The table below lists the density, lattice parameter a and formation energy of 9 crystals with the rock-salt structure, all calculated with SevenNet-l3i5 in SevenNet.

| crystal | density (g/cm³) | a (Å) | formation energy (eV/atom) |
|---|---|---|---|
| MoN | 8.8 | 4.36 | -0.0366 |
| NaF | 2.7 | 4.70 | -2.7598 |
| ZnTe | 6.7 | 5.77 | -0.1847 |
| CrN | 6.1 | 4.16 | -0.4255 |
| ScN | 4.3 | 4.51 | -1.9551 |
| NaCl | 2.1 | 5.69 | -1.8462 |
| InN | 8.2 | 4.71 | 0.2647 |
| SnC | 7.9 | 4.79 | 1.2288 |
| PtSi | 11.3 | 5.08 | -0.3960 |

The lattice parameter a is largest for ZnTe, at 5.77 Å, and smallest for CrN, at 4.16 Å. Within this set, knowing the formation energy of a crystal says little about its lattice parameter a. Averaged over the 4 entries that contain nitrogen, the lattice parameter a is 4.44 Å, compared with 5.21 Å for the rest.